### Calculated surface energy, ionisation energy, band gap and mean nearest-neighbour distance of films with (100) faces

The table below lists the surface energy, ionisation energy, band gap and mean nearest-neighbour distance of 10 films with (100) faces. All values were calculated with LDA in VASP 6.6.1.

<table>
<tr><th>crystal</th><th>crystal structure</th><th>film</th><th>surface energy (J/m²)</th><th>ionisation energy (eV)</th><th>band gap (eV)</th><th>mean nearest-neighbour distance (Å)</th></tr>
<tr><td>Sr2TiSnO6(100)</td><td>I4/m</td><td>5.5 Å</td><td>1.181</td><td>5.8</td><td>3.125</td><td>1.9905</td></tr>
<tr><td>B3PN2(100)</td><td>Imm2</td><td>6.9 Å</td><td>1.448</td><td>6.1</td><td>1.386</td><td>1.5866</td></tr>
<tr><td>Zr2TeSO2(100)</td><td>P2_1</td><td>17.4 Å</td><td>1.085</td><td>5.5</td><td>0.963</td><td>2.2532</td></tr>
<tr><td>AlGaO3(100)</td><td>C2/m</td><td>17.3 Å</td><td>0.930</td><td>7.1</td><td>3.292</td><td>1.8305</td></tr>
<tr><td>Zn5TeS4(100)</td><td>I-4m2</td><td>7.7 Å</td><td>0.541</td><td>5.2</td><td>1.380</td><td>2.2857</td></tr>
<tr><td>HfGeO4(100)</td><td>Cmmm</td><td>9.7 Å</td><td>1.306</td><td>8.0</td><td>0.768</td><td>1.8898</td></tr>
<tr><td>Mg2ZnO3(100)</td><td>P2_1/m</td><td>5.1 Å</td><td>2.625</td><td>6.7</td><td>0.974</td><td>1.8717</td></tr>
<tr><td>CaMoS2Cl(100)</td><td>I-4m2</td><td>7.6 Å</td><td>0.398</td><td>5.3</td><td>0.206</td><td>2.4056</td></tr>
<tr><td>TiSnO4(100)</td><td>I-4m2</td><td>7.6 Å</td><td>0.924</td><td>7.4</td><td>2.802</td><td>1.9028</td></tr>
<tr><td>HfTiO4(100)</td><td>P-42_1m</td><td>4.7 Å</td><td>1.271</td><td>8.1</td><td>3.666</td><td>1.8458</td></tr>
</table>

Of the crystals in the table, HfTiO4(100) has the highest ionisation energy, 8.1 eV, and Zn5TeS4(100) has the lowest, 5.2 eV. Broadly speaking, the ionisation energy decreases as the mean nearest-neighbour distance increases in this set, so that a larger mean nearest-neighbour distance generally means a lower ionisation energy.

The tendency does not hold for every pair. Compare HfGeO4(100) and B3PN2(100): HfGeO4(100) has the larger mean nearest-neighbour distance (1.8898 Å against 1.5866 Å), while its ionisation energy is higher (8.0 eV against 6.1 eV). The crystals Mg2ZnO3(100) and HfTiO4(100) agree closely in mean nearest-neighbour distance (1.8717 Å against 1.8458 Å) but differ markedly in ionisation energy (6.7 eV against 8.1 eV). Averaged over the 3 crystals that contain sulfur, the ionisation energy comes to 5.3 eV, compared with 7.0 eV for the others.